# Calculated mean nearest-neighbour distance, density and band gap for crystals that contain magnesium

For 7 crystals that contain magnesium, the mean nearest-neighbour distance, density and band gap were calculated with PBEsol, using the unnamed code. The results are collected in the table that follows. The mean atomic mass in the table is not a result of the calculations. It follows directly from the chemical formula.

```
crystal            mean nearest-neighbour distance (Å)  mean atomic mass (u)  density (g/cm³)  band gap (eV)
Sr2Mg5Pt5 (Amm2)                                 2.720                   106              8.8           0.00
MgGa3Ni4 (R-3m)                                  2.445                    59              8.0           0.00
MgZnGeSnO6 (R3)                                  1.951                    38              5.9           2.35
Mg2ZrTiO6 (I4mm)                                 1.915                    28              3.5           2.88
Ca5MgSe6 (Cm)                                    2.710                    58              2.9           2.95
LiMg14Hf (Amm2)                                  3.084                    33              2.5           0.00
MgS (zinc blende)                                2.447                    28              2.1           3.32
```

Broadly speaking, density and mean atomic mass increase together in this table. One departure from the rule concerns Mg2ZrTiO6 and LiMg14Hf. Although Mg2ZrTiO6 has the higher density (3.5 g/cm³, compared with 2.5 g/cm³), its mean atomic mass of 28 u is lower than the 33 u of LiMg14Hf. With a volume per atom of 22.060 Å³, against 13.302 Å³ for Mg2ZrTiO6, the atoms of LiMg14Hf are spread out enough to make it the less dense of the two, even though they are heavier.